Calculated with r2SCAN in VASP, the mean nearest-neighbour distance and effective electron mass of 9 crystals that contain cadmium are set out below. The column of mean atomic mass follows directly from each formula rather than from the calculations.

```
crystal       structure  mean nearest-neighbour distance (Å)  electron mass (mₑ)  mean atomic mass (u)
Mg6CdO7          I4/mmm                                 2.08                 0.5                    26
Zn2Cd2SeS3          R3m                                 2.43                 0.2                    66
ZnCd5S6              Cm                                 2.46                 0.2                    68
MgCd2Se3         Cmc2_1                                 2.60                 0.2                    81
Ga2CdSe4            I-4                                 2.46                 0.2                    81
Zn2CdHgSe2S2       P3m1                                 2.42                 0.1                    83
MgIn4CdSe8        F-43m                                 2.66                 0.1                    88
Cd4Te2SeS           R3m                                 2.68                 0.1                   102
MgCdHgTe3          C222                                 2.82                 0.1                   120
```

- At 2.82 Å, the mean nearest-neighbour distance of MgCdHgTe3 is the largest in the table. The mean nearest-neighbour distance of Mg6CdO7, at 2.08 Å, is the smallest.
- On the whole, a higher mean atomic mass goes with a larger mean nearest-neighbour distance.
- Compare Zn2CdHgSe2S2 with ZnCd5S6: the mean atomic mass is 83 u for Zn2CdHgSe2S2 and 68 u for ZnCd5S6, so higher for Zn2CdHgSe2S2, whereas the mean nearest-neighbour distance of Zn2CdHgSe2S2, 2.42 Å, is smaller than that of ZnCd5S6, 2.46 Å.

Whether every crystal listed here can actually be made is not established by these calculations. Some are known only on paper.